I ran 19 films with (100) faces through VASP at the PBE+D3(BJ) level. The table gives their ionisation energy and minimum direct gap. Before these runs, the structures were relaxed with a different method, PBEsol.

```
crystal          crystal structure                     film  ionisation energy (eV)  minimum direct gap (eV)
NaZnP(100)                  P4/nmm                    8.0 Å                   3.597                     0.71
Mg2Ge3O8(100)                    –  10 Å, Mg at the surface                   5.494                     3.44
KC(100)                       Immm                   11.7 Å                   3.817                     3.00
ZnHg2Te2Se(100)               Imm2                    4.4 Å                   5.051                     1.25
Si2GeC(100)                 Pmn2_1                    8.5 Å                   4.769                     0.73
BaZnAsF(100)                P4/nmm                    8.4 Å                   3.575                     1.00
SiO2(100)                 P4_32_12                    5.0 Å                   8.550                     5.82
Ga2BSb2As(100)                Imm2                    4.0 Å                   4.758                     0.98
MgZnGe3O8(100)                   –  10 Å, Zn at the surface                   6.776                     3.14
SrCdSbF(100)                P4/nmm                    8.9 Å                   3.019                     0.56
Rb2CdCl4(100)               I4/mmm                   13.0 Å                   6.197                     3.44
Al2BSbAs2(100)                Imm2                    3.9 Å                   5.359                     1.64
Cd3Te2Se(100)                I-4m2                    4.5 Å                   5.347                     1.79
Bi2SO2(100)                 I4/mmm                    7.6 Å                   4.915                     1.84
Rb2S3(100)                  Cmc2_1                    3.7 Å                   4.566                     1.77
In2PN(100)                       –    8 Å, P at the surface                   5.239                     0.94
SiGeN2O(100)                  P2_1                   19.2 Å                   6.796                     3.08
Al4N3F3(100)                    C2                   16.2 Å                   4.762                     1.74
Ga3SbAs2(100)                I-4m2                    8.2 Å                   4.641                     0.67
```

The highest ionisation energy in the table belongs to SiO2(100) (8.550 eV). The lowest belongs to SrCdSbF(100) (3.019 eV). There is a rough trend. A higher ionisation energy mostly comes with a larger minimum direct gap. KC(100) and In2PN(100) are a counterexample. With 5.239 eV against 3.817 eV, In2PN(100) has the higher ionisation energy. But its minimum direct gap is smaller: 0.94 eV, against 3.00 eV for KC(100).